**Worked example: Fermi velocity, density and density of states near the Fermi level of crystals of two elements**

Using the unnamed code with LDA+SOC, Fermi velocity, density and density of states near the Fermi level were computed for 8 crystals of two elements, and these values make up the table below.

```
crystal    structure  mean Fermi velocity (×10⁵ m/s)  density (g/cm³)  DOS within 0.2 eV of the Fermi level (states/eV per atom)
TaPd       CsCl type                           4.017             15.0                                                      1.229
TaPd          P4/nmm                           4.363             15.2                                                      0.566
TaPd            R-3m                           5.174             15.3                                                      0.773
NbC      zinc blende                           5.375              6.4                                                      0.496
ScTe       rock salt                           5.827              6.0                                                      0.698
TaC      zinc blende                           6.810             11.9                                                      0.365
ScSe       rock salt                           6.811              5.4                                                      0.568
ScS        rock salt                           7.663              3.9                                                      0.488
```

Reading down the column, TaPd (R-3m) has the highest density, 15.3 g/cm³, and ScS the lowest, 3.9 g/cm³. Density and Fermi velocity tend to move in opposite directions here, a higher density mostly coming with a lower Fermi velocity. TaPd (R-3m) runs against this trend. Its density is higher than that of TaPd (CsCl type) (15.3 g/cm³ against 15.0 g/cm³), yet its Fermi velocity is higher (5.174 ×10⁵ m/s against 4.017 ×10⁵ m/s). Averaged over the 4 crystals that contain tantalum, the density comes to 14.3 g/cm³, compared with 5.4 g/cm³ for the rest.